**Crystals that contain zinc: calculated effective hole mass, band gap and effective electron mass**

Table 1 lists the effective hole mass, band gap and effective electron mass of 11 crystals that contain zinc. I calculated all values with PW91 in FLEUR. For the geometries, I used structures relaxed beforehand with a different method, PBEsol.

| crystal | structure | hole mass (mₑ) | band gap (eV) | electron mass (mₑ) |
|---|---|---|---|---|
| ZnBeS2 | P-4m2 | 0.45 | 3.098 | 0.414 |
| ZnS | zinc blende | 0.37 | 2.190 | 0.176 |
| MgZnSe2 | R3m | 0.32 | 1.653 | 0.132 |
| Mg2Zn3O5 | Imm2 | 1.22 | 1.487 | 0.251 |
| NaLiZn3Te4 | P-43m | 0.26 | 1.323 | 0.117 |
| ZnSnO3 | R32 | 1.70 | 1.207 | 0.190 |
| Na2Zn3Te4 | P-43m | 0.26 | 0.978 | 0.101 |
| ZnO | wurtzite | 0.46 | 0.839 | 0.151 |
| ZnPbTeSe | P3m1 | 0.46 | 0.553 | 0.308 |
| Zn2TeSe | P3m1 | 0.22 | 0.535 | 0.094 |
| MgZn2CdO4 | P3m1 | 0.57 | 0.505 | 0.168 |

Crystals with a larger effective electron mass tend to have a larger effective hole mass as well, although the trend is not strict. I find a departure from this tendency in ZnBeS2 and ZnSnO3. The effective electron mass is 0.414 mₑ for ZnBeS2 and 0.190 mₑ for ZnSnO3, so it is larger for ZnBeS2, yet the effective hole mass of ZnBeS2, 0.45 mₑ, is smaller than the 1.70 mₑ of ZnSnO3.

Splitting the table, the 4 crystals that contain oxygen average 0.99 mₑ in effective hole mass, while the others average 0.33 mₑ. In this set, the effective hole mass is largest for ZnSnO3 and smallest for Zn2TeSe, at 1.70 mₑ and 0.22 mₑ respectively.